For 10 crystals of space group Pm that contain oxygen, the effective hole mass and effective electron mass are given in the following table. The values were obtained from calculations with r2SCAN in VASP 6.6.1. A different method, PBEsol, had been used to relax the crystal structures before these calculations were made. It should be kept in mind that the mean atomic mass follows from the formula and is not a result of the calculations. Whether all of these crystals can be made is not shown by calculations of this kind, and some of them exist only on paper.

```
crystal      hole mass (mₑ)  electron mass (mₑ)  mean atomic mass (u)
KInH2O2               0.061                0.05                    31
Mg2ZnCdO4             0.988                0.28                    36
Mg2ZnCdSO3            0.603                0.27                    38
Mg2ZnCdS2O2           0.698                0.24                    40
MgZn2CdO4             0.718                0.22                    41
Mg2ZnCdS3O            0.707                0.26                    42
ZrHfTiGeO8            1.828                1.00                    43
Ta2NbVO10             2.437                2.66                    48
ZrHf2TiO8             2.777                1.41                    52
CdPbTeSO6             1.217                1.08                    58
```

The smallest effective hole mass in this set, 0.061 mₑ, belongs to KInH2O2, and the largest effective hole mass, 2.777 mₑ, belongs to ZrHf2TiO8. When the crystals are compared in pairs, the one with the larger effective hole mass usually also has the larger effective electron mass.

An exception to this tendency is formed by MgZn2CdO4 and Mg2ZnCdSO3. The effective hole mass of MgZn2CdO4 is larger (0.718 mₑ against 0.603 mₑ), yet its effective electron mass (0.22 mₑ) is smaller than that of Mg2ZnCdSO3 (0.27 mₑ). When the mean effective hole mass is taken separately, 0.822 mₑ is obtained for the 6 crystals that contain cadmium and 1.776 mₑ for the others.